Table of net spin moment per atom and work function, calculated with PBE in SIESTA, covering 21 films with (110) faces that contain cobalt.

```
crystal         crystal structure                     film  net moment per atom (μB)  work function (eV)
AlCoPtIr(110)                   –   8 Å, Pt at the surface                      0.40                5.28
Co2PdPt(110)                 Pmmm                    8.7 Å                      1.16                4.97
Al3Ga2Co5(110)                  –  10 Å, Ga at the surface                      0.05                4.65
Al2CoRh(110)               P4/mmm                    6.2 Å                      0.06                4.62
FeCo(110)               CsCl type                    6.0 Å                      2.27                4.60
FeCo2Si(110)              Heusler                    6.0 Å                      1.24                4.58
CoMoSi(110)          half-Heusler                    9.8 Å                      0.00                4.43
Fe2CoNi(110)               P4/mmm                    4.1 Å                      2.07                4.42
Co2CuAg(110)                 P4mm                    5.7 Å                      0.91                4.39
Zn2CoAu(110)               P4/mmm                    6.6 Å                      0.25                4.38
FeCo2Ge(110)              Heusler                    4.1 Å                      1.33                4.37
FeCo2Pd(110)                 P4mm                    3.7 Å                      1.77                4.37
VAlCoCu(110)                 P4mm                    5.9 Å                      0.00                4.34
FeCo3B2(110)                 Fmm2                    7.3 Å                      0.95                4.31
FeCo2Ni2(110)              I4/mmm                    5.3 Å                      1.55                4.26
MnCoSb(110)          half-Heusler                    4.1 Å                      1.02                4.25
MnCo2Pd(110)                 P4mm                    7.8 Å                      1.95                4.18
TiTaCoRu(110)                P4mm                    6.5 Å                      0.10                4.14
FeCo4(110)                 I4/mmm                    7.1 Å                      1.94                4.11
Co(110)                       fcc                   13.7 Å                      1.71                3.92
TiCo(110)               CsCl type                   10.5 Å                      0.16                3.66
```

Sorting by net spin moment per atom does not put the work function in any recognisable order. Averaged over the 4 crystals that contain aluminium, the net spin moment per atom is 0.13 μB. The remaining crystals average 1.20 μB.